We calculated the minimum direct gap and effective electron mass of 6 crystals that contain tin with LDA, using Elk. The results are collected in the table. All calculations started from structures that had been relaxed with PBE+D3(BJ). The column for mean atomic mass came from the formula alone, not from the calculations.

```
crystal     structure  minimum direct gap (eV)  electron mass (mₑ)  mean atomic mass (u)
MgSnO2           P4mm                      1.9               0.509                  43.8
SnS2        CdI2 type                      1.5               0.360                  60.9
HfSnS4          P-3m1                      1.4               0.421                  70.9
SrSnO2           P4mm                      1.3               0.489                  59.6
PtSnS4          P-3m1                      1.2               0.387                  73.7
HfSn3Se6S2       P3m1                      0.8               0.480                  89.4
```

MgSnO2 came out with the largest minimum direct gap, 1.9 eV, while HfSn3Se6S2 had the smallest minimum direct gap, 0.8 eV. On the whole, the mean atomic mass tended to be lower where the minimum direct gap was larger. An exception to this was found in SnS2 compared with SrSnO2: 1.5 eV against 1.3 eV for the minimum direct gap, which is larger for SnS2, but 60.9 u against 59.6 u for the mean atomic mass, which is higher for SnS2.